**Calculated distance to the site's neighbours and change in volume per atom for point defects in crystals that contain antimony**

Calculations with MACE-MPA-0 in MACE provide the distance to the site's neighbours and change in volume per atom of the 10 point defects in crystals that contain antimony compiled below.

```
crystal      crystal structure                      defect  mean distance to neighbours (Å)  change in volume (%)
AlGa3Sb4                   R3m  Pb-doped, cell of 32 atoms                             2.91                  1.95
Ga2In2SbAs3                R3m                      25% Sn                             2.87                  4.42
GaBSb2                     R3m                    7.14% Ge                             2.34                 −2.09
Al2InSb3                    Cm  Mg-doped, cell of 24 atoms                             2.79                  1.34
In3SbAs2                 I-4m2  Si-doped, cell of 30 atoms                             2.58                 −1.98
Al5InSb6                    Pm                    16.7% Sn                             2.73                  0.98
GaInSb2                   P3m1                    12.5% Sn                             2.76                  0.04
Al2SbAs                  F-43m                    12.5% Si                             2.47                  0.23
SrLiSbS3                P2_1/c  Co-doped, cell of 24 atoms                             2.34                 −2.18
Lu4Sb3P                  Pm-3m  Ca-doped, cell of 32 atoms                             3.03                  1.00
```

In most cases, the distance to the site's neighbours is larger where the change in volume per atom is larger. Comparing Ga2In2SbAs3 with 25% Sn with Ca-doped Lu4Sb3P gives a counterexample. The change in volume per atom of Ga2In2SbAs3 with 25% Sn (4.42 %) exceeds that of Ca-doped Lu4Sb3P (1.00 %), while the distance to the site's neighbours of Ga2In2SbAs3 with 25% Sn (2.87 Å) is smaller than that of Ca-doped Lu4Sb3P (3.03 Å).